Calculated values of gap between filled and empty levels and maximum atomic spin moment are given below for 6 point defects in crystals that contain caesium. All were obtained with r2SCAN in GPAW 26.7.0. Prior to these calculations, the structures had been relaxed with PBEsol.

| crystal | crystal structure | defect | gap between filled and empty levels (eV) | max. spin moment of an atom (μB) |
|---|---|---|---|---|
| CsNiCl3 | P6_3/mmc | Cs interstitial, cell of 31 atoms | 0.108 | 1.589 |
| Cs2SiAs2 | Ibam | 25% Sn | 0.225 | 0.198 |
| Cs2PdCl4 | P4/mmm | Cs vacancy, cell of 27 atoms | 0.000 | 0.144 |
| Cs3ZnBr5 | I4/mcm | Ga-doped, cell of 36 atoms | 0.648 | 0.291 |
| CsCl | CsCl type | Cl interstitial, cell of 33 atoms | 1.059 | 0.251 |
| Cs2MnF6 | Fm-3m | Cs vacancy, cell of 35 atoms | 0.000 | 2.614 |

A clear connection between the gap between filled and empty levels and the maximum atomic spin moment is not apparent in these data.